### Table of mean nearest-neighbour distance and work function for sheets that contain sulfur

For 10 sheets that contain sulfur, the table gives the mean nearest-neighbour distance and work function as calculated with LDA in CP2K 2026.2.

| crystal | form | mean nearest-neighbour distance (Å) | work function (eV) |
|---|---|---|---|
| CoSBr | single layer | 2.251 | 5.77 |
| MnS2 | single layer | 2.281 | 5.67 |
| VS2 | single layer | 2.312 | 5.56 |
| VMoS4 | 3 layers | 2.331 | 6.13 |
| VSbS4 | single layer | 2.374 | 5.72 |
| TiMoS4 | single layer | 2.382 | 6.25 |
| ZrMoS4 | single layer | 2.428 | 6.36 |
| Ti3Se4S2 | single layer | 2.432 | 5.51 |
| ZrSnSe2S2 | single layer | 2.586 | 6.31 |
| Zr2Se3S | single layer | 2.587 | 5.45 |

Across the table, the mean nearest-neighbour distance gives no clear indication of the work function. The work function is largest for ZrMoS4 (6.36 eV) and smallest for Zr2Se3S (5.45 eV).